Young's modulus and Debye temperature calculated for crystals of space group I4/mmm

Listed below are the Young's modulus and Debye temperature of 10 crystals of space group I4/mmm. The values were calculated with MACE at the MACE-MPA-0 level.

| crystal | Young's modulus (GPa) | elastic Debye temperature (K) |
|---|---|---|
| K2PdF4 | 41.3 | 270 |
| Sn3Te2S | 51.2 | 196 |
| AgTeSe2 | 60.7 | 212 |
| Ba4ZnCu2HgO8 | 64.5 | 254 |
| MoSn2 | 111.0 | 262 |
| Ba4BiSb2AsO12 | 154.7 | 396 |
| NbGe2 | 221.5 | 431 |
| TaAl3 | 279.0 | 534 |
| Zr3CN2 | 409.4 | 695 |
| Ta2NbC3 | 517.7 | 608 |

The highest Young's modulus is found for Ta2NbC3 (517.7 GPa), the lowest for K2PdF4 (41.3 GPa). A higher Debye temperature is generally accompanied by a higher Young's modulus, although the trend is not strict. An exception is provided by K2PdF4 and AgTeSe2: K2PdF4 has the higher Debye temperature (270 K against 212 K), yet its Young's modulus is lower (41.3 GPa against 60.7 GPa).